Crystals of space group Cmcm that contain oxygen: mean nearest-neighbour distance, formation energy and minimum direct gap

The following table gathers 9 crystals of space group Cmcm that contain oxygen, together with their mean nearest-neighbour distance, formation energy and minimum direct gap as calculated at the PBE level in VASP 6.6.1. The mean atomic mass is included for comparison. It follows from the formula rather than from any calculation.

| crystal | mean atomic mass (u) | mean nearest-neighbour distance (Å) | formation energy (eV/atom) | minimum direct gap (eV) |
|---|---|---|---|---|
| LaLu2NbO7 | 63.07 | 2.085 | -3.41 | 3.023 |
| SrCaTi2O6 | 31.94 | 2.081 | -3.15 | 2.051 |
| BaCaTi2O6 | 36.91 | 2.113 | -3.10 | 1.905 |
| BaZr2SnO6 | 53.45 | 2.207 | -2.87 | 2.655 |
| LaPO4 | 38.98 | 1.769 | -2.69 | 3.917 |
| TaNbO5 | 50.55 | 1.916 | -2.68 | 1.328 |
| TaAsO4 | 53.31 | 1.894 | -2.05 | 1.811 |
| TaAgO3 | 67.36 | 1.974 | -1.93 | 1.878 |
| AsPO4 | 28.32 | 1.637 | -1.62 | 1.519 |

The minimum direct gap ranges from 1.328 eV for TaNbO5 up to 3.917 eV for LaPO4. On the whole, the minimum direct gap falls as the formation energy rises: where the formation energy is higher, the minimum direct gap is usually smaller. Contrary to this tendency, LaPO4 has a higher formation energy than SrCaTi2O6 (-2.69 eV/atom against -3.15 eV/atom), while its minimum direct gap is larger (3.917 eV against 2.051 eV). For the 3 crystals in the table that contain tantalum, the minimum direct gap averages 1.672 eV. The other crystals have a mean minimum direct gap of 2.512 eV. Although the formation energy of LaPO4 (-2.69 eV/atom) is close to that of TaNbO5 (-2.68 eV/atom), the minimum direct gap is 3.917 eV for LaPO4 and 1.328 eV for TaNbO5.